**Electronic permittivity, birefringence and mean nearest-neighbour distance of crystals that contain lead**

This table holds electronic permittivity, birefringence and mean nearest-neighbour distance for 8 crystals that contain lead. The calculations used PBE as implemented in VASP 6.6.1.

```
crystal             electronic relative permittivity  birefringence, extraordinary less ordinary index  mean nearest-neighbour distance (Å)
PbTiO3 (R3m)                                    7.18                                             -0.21                               1.9965
Ca2ZrPbO6 (P4/mmm)                              4.93                                             -0.03                               2.2477
Cs2PbF6 (Fm-3m)                                 2.14                                              0.00                               2.3872
Ba2TiPbO6 (Fm-3m)                               6.27                                              0.00                               2.2034
MgMoPb2O6 (I4/m)                                7.15                                              0.01                               2.0944
CaZr2PbO6 (P4/mmm)                              5.68                                             -0.04                               2.2505
PbSb2O6 (P-31m)                                 4.44                                             -0.05                               2.0889
Zr2TiPb3O9 (P3m1)                               6.41                                             -0.10                               2.0865
```

In most cases, the crystal with the larger mean nearest-neighbour distance has the lower electronic permittivity. Ba2TiPbO6 and PbSb2O6 break the trend. With 2.2034 Å, the mean nearest-neighbour distance of Ba2TiPbO6 is larger than the 2.0889 Å of PbSb2O6. The electronic permittivity of Ba2TiPbO6 is higher, though: 6.27 against 4.44.